# Calculated density of states near the Fermi level and volume per atom of crystals that contain ruthenium

For 10 crystals that contain ruthenium, the density of states near the Fermi level and volume per atom were calculated with PBEsol using VASP, and the results are given in the following table.

```
crystal     structure  DOS within 0.2 eV of the Fermi level (states/eV per atom)  volume per atom (Å³)
CrRuCN         P6_3mc                                                       0.67                   8.9
RuMoN2           R-3m                                                       0.67                   9.6
NiCu2Ru2         Immm                                                       0.74                  12.1
Cu3Ru2           R-3m                                                       0.76                  12.5
ZnRu2Si        P4/mmm                                                       0.88                  12.8
Pt3Ru5          P-6m2                                                       1.10                  14.0
TiIr3Ru3Mo       P4mm                                                       0.81                  14.0
V2CoRuSi2        R-3m                                                       0.97                  14.2
TiTa2Ru3       P4/mmm                                                       0.89                  15.0
MgRuP2            R3m                                                       0.82                  20.2
```

The largest volume per atom in the table was that of MgRuP2 (20.2 Å³), and the smallest was that of CrRuCN (8.9 Å³). On the whole, where the volume per atom was larger, the density of states near the Fermi level was higher too. Compared with Pt3Ru5, MgRuP2 had a larger volume per atom, 20.2 Å³ against 14.0 Å³, and yet a lower density of states near the Fermi level, 0.82 states/eV per atom against 1.10 states/eV per atom, contrary to the tendency.